Using UPET at the PET-OMAD-S level, we calculated the elastic constant C12 and shear modulus of 17 crystals that contain lutetium. The results are tabulated below. The mean atomic mass column is taken from the formula rather than from the calculations.

| crystal | structure | mean atomic mass (u) | C12 (GPa) | shear modulus (GPa) |
|---|---|---|---|---|
| LuZnSn | half-Heusler | 119.69 | 46.7 | 16 |
| LuScBiSb | R3m | 137.67 | 35.5 | 22 |
| LuYIn6 | P4/mmm | 119.10 | 45.8 | 25 |
| LuH2Cl | P6/mmm | 53.11 | 44.3 | 26 |
| LuAl2InAs4 | P4/mmm | 80.43 | 72.6 | 27 |
| LuMg6Hf | P-6m2 | 62.41 | 37.7 | 28 |
| LuTlCu2 | Heusler | 126.61 | 77.2 | 31 |
| LuS | rock salt | 103.52 | 52.9 | 31 |
| LuGa3 | Cu3Au type | 96.03 | 51.3 | 34 |
| Lu2ScZn9 | P-3m1 | 81.94 | 47.2 | 34 |
| LuZn | CsCl type | 120.17 | 57.9 | 37 |
| LuYGaN3 | P3m1 | 62.60 | 151.6 | 52 |
| LuCu2Si2 | I4/mmm | 71.65 | 61.1 | 59 |
| Lu3TlC | Pm-3m | 148.26 | 35.8 | 65 |
| LuH2 | fluorite | 59.00 | 45.4 | 98 |
| LuInN2 | P4/mmm | 79.45 | 16.9 | 120 |
| LuB2 | P6/mmm | 65.53 | 51.6 | 135 |

In this table, the shear modulus and the elastic constant C12 show no clear relationship. In terms of elastic constant C12, the extremes are LuYGaN3 (151.6 GPa) and LuInN2 (16.9 GPa).